## Screening crystals that contain sodium by density, minimum direct gap and volume per atom

The table below lists the density, minimum direct gap and volume per atom of 6 crystals that contain sodium, calculated with PBEsol+D4 in the unnamed code.

```
crystal           density (g/cm³)  minimum direct gap (eV)  volume per atom (Å³)
KNa2LiO2 (I4mm)              2.14                    1.934                  16.1
KNa2CuO2 (I4mm)              3.02                    1.936                  16.5
KNa2AuO2 (I4mm)              4.87                    2.287                  17.9
KNa2AgO2 (I4mm)              3.48                    2.321                  17.9
Na3As (P6_3/mmc)             2.45                    0.155                  24.4
Na3Sb (P6_3/mmc)             2.78                    0.464                  28.4
```

There is a general trend for the minimum direct gap and the density to rise together, although it does not hold for every crystal. Compare KNa2LiO2 and Na3As. The minimum direct gap of KNa2LiO2 (1.934 eV) is larger than that of Na3As (0.155 eV), but the density of KNa2LiO2 (2.14 g/cm³) is lower than that of Na3As (2.45 g/cm³).

KNa2AgO2 has the largest minimum direct gap in the set, at 2.321 eV, while the smallest minimum direct gap belongs to Na3As, at 0.155 eV. With almost equal minimum direct gap, 2.287 eV for KNa2AuO2 and 2.321 eV for KNa2AgO2, the two crystals still differ clearly in density: 4.87 g/cm³ and 3.48 g/cm³. Some of the crystals considered here exist only on paper, and calculations like these do not show which of them can be made.